Here we collect calculated values of the density and formation energy for 14 crystals of space group P1 that contain nitrogen. Every value comes from PBEsol calculations run in VASP.

```
crystal        density (g/cm³)  formation energy (eV/atom)
Y2Al3GaN6                  4.6                      -1.384
ZrTiSi2N4O2                3.3                      -1.833
MgZnSiGeN4                 4.7                      -0.826
YSc2GaN4                   5.3                      -1.471
Mg3Si2Ge2SnN8              4.4                      -0.759
ScGa2InN4                  5.7                      -0.700
Li2SeC2SN2                 1.7                      -0.280
Al3GaPN3                   3.7                      -0.900
Mg3ZnSi4N8                 3.6                      -1.225
YSc2AlN4                   4.7                      -1.707
Ta3Nb3P4N2                 9.6                      -0.889
YSc2InN4                   5.9                      -1.426
Ga6As3PN2                  5.5                      -0.321
Zr2HfSi3N8                 5.7                      -1.265
```

The highest formation energy in the table belongs to Li2SeC2SN2, at -0.280 eV/atom, and the lowest to ZrTiSi2N4O2, at -1.833 eV/atom. We find no clear pattern linking the density to the formation energy in this set.